## Minimum direct gap and effective electron mass for a set of crystals that contain antimony

For 15 crystals that contain antimony I computed the minimum direct gap and effective electron mass with PBEsol+D3(BJ) in SIESTA, and the results are collected in the table below. Unlike the other columns, the mean atomic mass is simply worked out from the formula.

| crystal | structure | minimum direct gap (eV) | electron mass (mₑ) | mean atomic mass (u) |
|---|---|---|---|---|
| AlGa6Sb2As5 | Cm | 0.34 | 0.033 | 76.0 |
| Al2SbAs | R3m | 0.59 | 0.114 | 62.7 |
| Al4GaSb2As3 | I-4m2 | 0.73 | 0.158 | 64.6 |
| Al3Sb2As | I-4m2 | 0.99 | 0.161 | 66.6 |
| Al4SbAs2P | Amm2 | 0.64 | 0.252 | 51.3 |
| KMgSb | P4/nmm | 1.40 | 0.254 | 61.7 |
| AlBSbP | P3m1 | 1.26 | 0.258 | 47.6 |
| Al7Sb4P3 | Imm2 | 0.63 | 0.278 | 54.9 |
| GaBSbP | R3m | 1.36 | 0.283 | 58.3 |
| InBSbP | R3m | 0.86 | 0.302 | 69.6 |
| AlBSbP | R3m | 1.66 | 0.307 | 47.6 |
| Al5SbAs4 | R3m | 0.90 | 0.314 | 55.6 |
| BiSbO4 | C2/c | 2.62 | 0.713 | 65.8 |
| SbO2 | C2/c | 2.02 | 0.779 | 51.3 |
| Li3SbO4 | P-43m | 3.64 | 0.787 | 25.8 |

Of all the entries, Li3SbO4 shows the largest minimum direct gap (3.64 eV) and AlGa6Sb2As5 the smallest (0.34 eV). Crystals with a larger minimum direct gap tend to have a larger effective electron mass as well, though the trend is not strict. One pair that goes against the trend is Al3Sb2As and Al7Sb4P3. The minimum direct gap is 0.99 eV for Al3Sb2As and 0.63 eV for Al7Sb4P3, while the effective electron mass is 0.161 mₑ and 0.278 mₑ, so the effective electron mass of Al3Sb2As is smaller despite its larger minimum direct gap. Along AlBSbP (R3m) 1.66 eV, GaBSbP 1.36 eV, InBSbP 0.86 eV, where a single element is replaced by the next one down its group, the minimum direct gap drops steadily. As with any calculation of this kind, it remains open whether all of these crystals can be made, and some of them exist only on paper.